Calculations with r2SCAN in the unnamed code gave the maximum atomic spin moments of 14 crystals that contain gadolinium, which are listed here. Prior to these calculations, the structures were relaxed with PBE. The mean atomic mass is derived from the formula of each crystal and is not a calculated quantity.

```json
[
  {"crystal": "GdMgHgPt (F-43m)", "max. spin moment of an atom (μB)": 7.09, "mean atomic mass (u)": 144.3},
  {"crystal": "NaGdO2 (I4_1/amd)", "max. spin moment of an atom (μB)": 6.87, "mean atomic mass (u)": 53.1},
  {"crystal": "GdAgHgPt (F-43m)", "max. spin moment of an atom (μB)": 7.09, "mean atomic mass (u)": 165.2},
  {"crystal": "GdGa3O6 (R3)", "max. spin moment of an atom (μB)": 6.83, "mean atomic mass (u)": 46.2},
  {"crystal": "CeGd3O4 (Amm2)", "max. spin moment of an atom (μB)": 7.03, "mean atomic mass (u)": 84.5},
  {"crystal": "GdZnHgPt (F-43m)", "max. spin moment of an atom (μB)": 7.07, "mean atomic mass (u)": 154.6},
  {"crystal": "GdSc2InO6 (P-3m1)", "max. spin moment of an atom (μB)": 6.79, "mean atomic mass (u)": 45.8},
  {"crystal": "GdYSb2 (R-3m)", "max. spin moment of an atom (μB)": 7.06, "mean atomic mass (u)": 122.4},
  {"crystal": "KGdIr2Se6 (P4/mmm)", "max. spin moment of an atom (μB)": 7.02, "mean atomic mass (u)": 105.5},
  {"crystal": "GdVO4 (I4_1/amd)", "max. spin moment of an atom (μB)": 6.89, "mean atomic mass (u)": 45.4},
  {"crystal": "GdScSi2 (Amm2)", "max. spin moment of an atom (μB)": 7.12, "mean atomic mass (u)": 64.6},
  {"crystal": "GdPd2P2 (I4/mmm)", "max. spin moment of an atom (μB)": 7.03, "mean atomic mass (u)": 86.4},
  {"crystal": "GdTlTeSe (R3m)", "max. spin moment of an atom (μB)": 7.00, "mean atomic mass (u)": 142.1},
  {"crystal": "GdScO3 (P-3m1)", "max. spin moment of an atom (μB)": 6.81, "mean atomic mass (u)": 50.0}
]
```

The maximum atomic spin moment and the mean atomic mass generally rise together across the table. The tendency does not hold for GdScSi2 and GdTlTeSe. The maximum atomic spin moment of GdScSi2 is larger, 7.12 μB against 7.00 μB, but its mean atomic mass, 64.6 u, is lower than that of GdTlTeSe, 142.1 u.

The largest maximum atomic spin moment in the table belongs to GdScSi2, at 7.12 μB. The smallest maximum atomic spin moment belongs to GdSc2InO6, at 6.79 μB. Averaged over the 6 crystals that contain oxygen, the maximum atomic spin moment is 6.87 μB, against 7.06 μB for the rest.

It is not clear from such calculations that all of these crystals can be made, and some of them are purely hypothetical.